## Density and volume per atom computed for crystals that contain bismuth

Calculations with PET-OMat-S in UPET yielded the density and volume per atom of 8 crystals that contain bismuth, which are listed below.

```
crystal	density (g/cm³)	volume per atom (Å³)
BaMg2Bi2 (P-3m1)	5.70	35.2
AgBiS2 (P4/mmm)	7.00	22.6
SmBi (rock salt)	8.92	33.5
GaCu2BiSe4 (I-4)	5.89	25.4
Pt4Bi5P3 (R3)	11.95	22.2
AlRuBi2O6 (R-3)	8.94	11.9
Nb6BiSb (Pm-3)	9.59	19.2
NiBiP (Pca2_1)	8.92	18.5
```

- The data indicate an inverse tendency: where the density is higher, the volume per atom is mostly smaller.
- One departure from the trend involves Pt4Bi5P3 and AlRuBi2O6: Pt4Bi5P3 has the higher density of the two (11.95 g/cm³ versus 8.94 g/cm³) but the larger volume per atom (22.2 Å³ versus 11.9 Å³).
- Density equals the mean atomic mass divided by the volume per atom. For Pt4Bi5P3, the larger volume per atom is outweighed by a mean atomic mass of 159.85 u, compared with 64.20 u for AlRuBi2O6, and Pt4Bi5P3 is therefore the denser crystal.